Computed data for films that contain phosphorus: electron affinity, mean nearest-neighbour distance and ionisation energy

All values in the table were calculated with PBE in Quantum ESPRESSO and give the electron affinity, mean nearest-neighbour distance and ionisation energy of 14 films that contain phosphorus.

| crystal | crystal structure | film | electron affinity (eV) | mean nearest-neighbour distance (Å) | ionisation energy (eV) |
|---|---|---|---|---|---|
| Ca2PI(11-20) | R-3m | 4.3 Å | 2.38 | 2.8091 | 3.997 |
| AlIn4P5(11-20) | R3m | 4.1 Å | 3.61 | 2.4538 | 5.548 |
| Ga3In2P5(010) | Cm | 4.0 Å | 3.62 | 2.3561 | 5.508 |
| AlP(10-10) | wurtzite | 10.1 Å | 3.86 | 2.3349 | 5.695 |
| AlGaTlP3(010) | Imm2 | 4.0 Å | 3.92 | 2.3599 | 5.289 |
| Al2In2AsP3(11-20) | – | 8 Å, As at the surface | 3.92 | 2.4150 | 5.385 |
| Al2PN(11-20) | R3m | 6.9 Å | 3.93 | 1.9804 | 5.289 |
| Al2In3P5(11-20) | R3m | 8.2 Å | 3.98 | 2.4348 | 5.477 |
| GaIn2As2P(11-20) | P3m1 | 8.4 Å | 4.01 | 2.5126 | 5.061 |
| In5As3P2(11-20) | R3m | 8.6 Å | 4.09 | 2.5980 | 5.024 |
| GaP(110) | zinc blende | 15.6 Å | 4.13 | 2.3676 | 5.305 |
| Ti2PBr(11-20) | P-6m2 | 5.0 Å | 4.16 | 2.4644 | 4.199 |
| AgPS3(110) | C2/m | 17.0 Å | 4.32 | 2.1482 | 5.735 |
| Nb2AsP(010) | Imm2 | 3.4 Å | 4.79 | 2.4515 | 4.864 |

Of all entries, Ca2PI(11-20) has the largest mean nearest-neighbour distance and Al2PN(11-20) the smallest mean nearest-neighbour distance, with 2.8091 Å and 1.9804 Å. Crystals with a larger mean nearest-neighbour distance tend to have a lower ionisation energy. Against this tendency, AlIn4P5(11-20) has a larger mean nearest-neighbour distance than Al2PN(11-20) (2.4538 Å and 1.9804 Å) and still a higher ionisation energy (5.548 eV and 5.289 eV). Nearly equal mean nearest-neighbour distance does not imply similar ionisation energy: Al2In3P5(11-20) and Ti2PBr(11-20) have 2.4348 Å and 2.4644 Å, but 5.477 eV and 4.199 eV.